Minimum direct gaps of crystals that contain titanium

For 9 crystals that contain titanium, the minimum direct gaps given here were calculated with PBEsol, using CP2K. Before these calculations, the structures were relaxed with PBE. The column for mean atomic mass needs no calculation, since it follows from the chemical formula.

| crystal | structure | mean atomic mass (u) | minimum direct gap (eV) |
|---|---|---|---|
| PbTiO3 | I4/m | 60.61 | 2.359 |
| Sr2HfTiO6 | P4/mmm | 49.76 | 2.161 |
| Sr2HfTiO6 | P4/mcc | 49.76 | 2.555 |
| HfTiO4 | C2/m | 48.39 | 2.986 |
| BaTiO3 | P6_3/mmc | 46.64 | 1.697 |
| TiWO5 | I4mm | 44.53 | 0.578 |
| Sr3Ti2SnO9 | P4/mmm | 41.42 | 2.193 |
| ZrTiO4 | Pmn2_1 | 33.85 | 3.248 |
| Li2TiMoO6 | R3 | 25.37 | 2.766 |

The minimum direct gap is largest for ZrTiO4 and smallest for TiWO5, with values of 3.248 eV and 0.578 eV. In this table, the minimum direct gap and the mean atomic mass show no clear relation to each other.